The following table collects electron affinity and ionisation energy for 18 films with (10-10) faces. These are calculated values, obtained with PBE using the unnamed code.

```json
[
  {"crystal": "CoF3(10-10)", "crystal structure": "R-3c", "film": "4.4 Å", "electron affinity (eV)": 8.05, "ionisation energy (eV)": 8.27},
  {"crystal": "AgHF2(10-10)", "crystal structure": "R-3m", "film": "8.9 Å", "electron affinity (eV)": 5.41, "ionisation energy (eV)": 6.36},
  {"crystal": "MgZn3CdHgO6(10-10)", "crystal structure": "–", "film": "10 Å, Hg at the surface", "electron affinity (eV)": 4.79, "ionisation energy (eV)": 6.02},
  {"crystal": "ZnO(10-10)", "crystal structure": "wurtzite", "film": "14.2 Å", "electron affinity (eV)": 4.95, "ionisation energy (eV)": 5.79},
  {"crystal": "MgZn3Cd2O6(10-10)", "crystal structure": "P31m", "film": "5.1 Å", "electron affinity (eV)": 4.33, "ionisation energy (eV)": 5.75},
  {"crystal": "Ge(10-10)", "crystal structure": "R-3", "film": "3.6 Å, H-capped", "electron affinity (eV)": 3.24, "ionisation energy (eV)": 5.30},
  {"crystal": "In6SbAs2P3(10-10)", "crystal structure": "P31m", "film": "6.5 Å", "electron affinity (eV)": 4.23, "ionisation energy (eV)": 5.16},
  {"crystal": "In6Sb3AsP2(10-10)", "crystal structure": "P31m", "film": "6.7 Å", "electron affinity (eV)": 4.24, "ionisation energy (eV)": 5.01},
  {"crystal": "GaAs(10-10)", "crystal structure": "wurtzite", "film": "7.0 Å", "electron affinity (eV)": 3.87, "ionisation energy (eV)": 4.97},
  {"crystal": "SiC(10-10)", "crystal structure": "wurtzite", "film": "10.7 Å, H-capped", "electron affinity (eV)": 2.19, "ionisation energy (eV)": 4.95},
  {"crystal": "SiGe(10-10)", "crystal structure": "R-3m", "film": "5.7 Å, H-capped", "electron affinity (eV)": 3.33, "ionisation energy (eV)": 4.93},
  {"crystal": "AlInCu2O4(10-10)", "crystal structure": "P-3m1", "film": "10.8 Å", "electron affinity (eV)": 4.54, "ionisation energy (eV)": 4.93},
  {"crystal": "TlBiTe2(10-10)", "crystal structure": "R-3m", "film": "7.9 Å", "electron affinity (eV)": 4.35, "ionisation energy (eV)": 4.46},
  {"crystal": "SiGe2Pb3C6(10-10)", "crystal structure": "P31m", "film": "5.2 Å", "electron affinity (eV)": 4.35, "ionisation energy (eV)": 4.44},
  {"crystal": "Na3LiI4(10-10)", "crystal structure": "R-3m", "film": "6.5 Å", "electron affinity (eV)": 2.46, "ionisation energy (eV)": 4.37},
  {"crystal": "GeC(10-10)", "crystal structure": "wurtzite", "film": "16.9 Å, H-capped", "electron affinity (eV)": 1.85, "ionisation energy (eV)": 4.33},
  {"crystal": "CdPbTe2(10-10)", "crystal structure": "R-3m", "film": "3.9 Å", "electron affinity (eV)": 4.10, "ionisation energy (eV)": 4.21},
  {"crystal": "Mg2CdO3(10-10)", "crystal structure": "P-3m1", "film": "5.4 Å", "electron affinity (eV)": 2.70, "ionisation energy (eV)": 2.79}
]
```

Crystals with a higher ionisation energy tend to have a larger electron affinity as well. The tendency is not without exceptions. Compare Ge(10-10) with SiGe2Pb3C6(10-10): the ionisation energy of Ge(10-10), 5.30 eV, is higher than the 4.44 eV of SiGe2Pb3C6(10-10), and yet the electron affinity of Ge(10-10), 3.24 eV, is smaller than that of SiGe2Pb3C6(10-10), 4.35 eV. The ionisation energy ranges from 2.79 eV for Mg2CdO3(10-10) to 8.27 eV for CoF3(10-10).